## The ionisation energy, band gap and electron affinity of films that contain tin

For 9 films that contain tin we compute the ionisation energy, band gap and electron affinity with r2SCAN, using GPAW, and collect the results in the table below. The geometries rest on PBEsol, with which we relax each crystal before the calculations reported here.

| crystal | crystal structure | film | ionisation energy (eV) | band gap (eV) | electron affinity (eV) |
|---|---|---|---|---|---|
| GeSnO4(010) | Cmmm | 13.1 Å | 7.8 | 1.43 | 6.342 |
| TiSnS4(110) | – | 8 Å, S at the surface | 6.3 | 0.85 | 5.463 |
| TiSnSe4(110) | Imma | 5.2 Å | 5.8 | 0.69 | 5.108 |
| Hf3Sn3Te2S10(110) | – | 8 Å, Te at the surface | 5.8 | 0.52 | 5.267 |
| SiGe2Sn(11-20) | P3m1 | 4.1 Å, H-capped | 5.6 | 2.87 | 2.736 |
| Cu2SnS3(010) | Cc | 11.4 Å | 5.1 | 0.27 | 4.800 |
| Si3Sn(010) | Fmm2 | 19.2 Å, H-capped | 4.4 | 0.60 | 3.803 |
| Ge5Sn(010) | Imm2 | 18.5 Å, H-capped | 4.3 | 0.39 | 3.896 |
| SnPb2TeSe2(100) | Immm | 8.7 Å | 4.2 | 0.46 | 3.749 |

Crystals with a larger band gap mostly have a higher ionisation energy as well. One exception concerns SiGe2Sn(11-20) and TiSnS4(110): SiGe2Sn(11-20) has the larger band gap, 2.87 eV compared with 0.85 eV, but its ionisation energy, 5.6 eV, is lower than the 6.3 eV of TiSnS4(110). A mean band gap of 1.56 eV characterizes the 3 crystals that contain germanium, compared with 0.56 eV for the others.